## Films with (001) faces: density of states near the Fermi level and work function

The table below lists density of states near the Fermi level and work function for 11 films with (001) faces, all calculated with r2SCAN+D3(BJ) in VASP. For the structures themselves, a prior relaxation with PBEsol was used.

```
crystal         crystal structure                     film  DOS within 0.2 eV of the Fermi level (states/eV per atom)  work function (eV)
MgAg2(001)                      –  10 Å, Ag at the surface                                                      0.291               4.176
Sr4AuAsC2(001)                  –  10 Å, As at the surface                                                      0.919               2.745
CaSi(001)                    Cmcm                    3.9 Å                                                      1.145               2.829
Sr5Si8Ge2(001)                  –   8 Å, Ge at the surface                                                      0.614               3.671
Sr2AuC(001)                     –  10 Å, Au at the surface                                                      0.865               2.847
LiAlSi(001)                P4/nmm                   19.9 Å                                                      0.107               3.084
Sr4AuHgC2(001)                  –  10 Å, Hg at the surface                                                      1.041               2.844
MgAlAg(001)                     –  10 Å, Al at the surface                                                      0.277               3.930
LaC2(001)                  I4/mmm                    9.8 Å                                                      0.387               3.970
MgAgSn(001)                     –  10 Å, Sn at the surface                                                      0.326               3.850
Mg2Ag(001)                 I4/mmm                   10.1 Å                                                      0.296               3.418
```

For LiAlSi(001) the density of states near the Fermi level is 0.107 states/eV per atom, the lowest in the set, whereas CaSi(001) reaches 1.145 states/eV per atom, the highest. Mostly, the crystals with a higher density of states near the Fermi level show a smaller work function. An exception shows up with LaC2(001), whose density of states near the Fermi level of 0.387 states/eV per atom is higher than that of LiAlSi(001) (0.107 states/eV per atom). Its work function, 3.970 eV, is nonetheless larger than the 3.084 eV of LiAlSi(001). Averaged over the 3 crystals that contain gold, the density of states near the Fermi level is 0.942 states/eV per atom, compared with 0.430 states/eV per atom for the rest.